Worked example: formation energy and mean nearest-neighbour distance of crystals that contain lead

Consider 19 crystals that contain lead. For each of them, formation energy and mean nearest-neighbour distance were calculated with r2SCAN, using VASP 6.6.1, and the results are collected in the table.

| crystal | structure | formation energy (eV/atom) | mean nearest-neighbour distance (Å) |
|---|---|---|---|
| Si5Sn3Pb6 | R3m | 0.32 | 2.659 |
| SiSn2Pb5 | P3m1 | 0.25 | 2.831 |
| KPb2 | cubic Laves | -0.24 | 3.550 |
| Pd2GePb | Pmn2_1 | -0.36 | 2.600 |
| Pb2Se3S | Fmm2 | -0.40 | 2.586 |
| CdPb3Te2Se2 | P2_1/m | -0.56 | 3.016 |
| CdSnPb2S4 | P4/mmm | -0.57 | 2.908 |
| Cd3Pb3SeS5 | P3m1 | -0.61 | 2.663 |
| ZnBePbSe3 | P3m1 | -0.63 | 2.434 |
| Cs2Pb2IBr5 | I4/mmm | -1.55 | 3.236 |
| Cs2SnPbBr2Cl4 | I4/mmm | -1.63 | 3.050 |
| SrTiPb2O6 | P4mm | -2.24 | 2.102 |
| Ti2Pb3O7 | I4/mmm | -2.31 | 2.131 |
| TiNbPb2O6 | P4/mmm | -2.42 | 2.142 |
| BaWMoPbO8 | I-4 | -2.44 | 1.935 |
| SrAl2PbO6 | P4/mmm | -2.47 | 2.034 |
| PbTiO3 | R3m | -2.58 | 1.998 |
| Ti4Pb2Cl2O9 | C2/m | -2.70 | 2.047 |
| SrHf2PbO6 | P-6m2 | -2.82 | 2.227 |

At the top of the range stands Si5Sn3Pb6, with a formation energy of 0.32 eV/atom. At the bottom stands SrHf2PbO6, with -2.82 eV/atom. As a rule, though not without exceptions, a higher formation energy goes together with a larger mean nearest-neighbour distance in this table. Compare Si5Sn3Pb6 with Cs2Pb2IBr5. With 0.32 eV/atom against -1.55 eV/atom, Si5Sn3Pb6 has the higher formation energy, and still its mean nearest-neighbour distance is smaller: 2.659 Å against 3.236 Å. Averaged over the 8 crystals that contain oxygen, the formation energy comes to -2.50 eV/atom, compared with -0.54 eV/atom for the rest.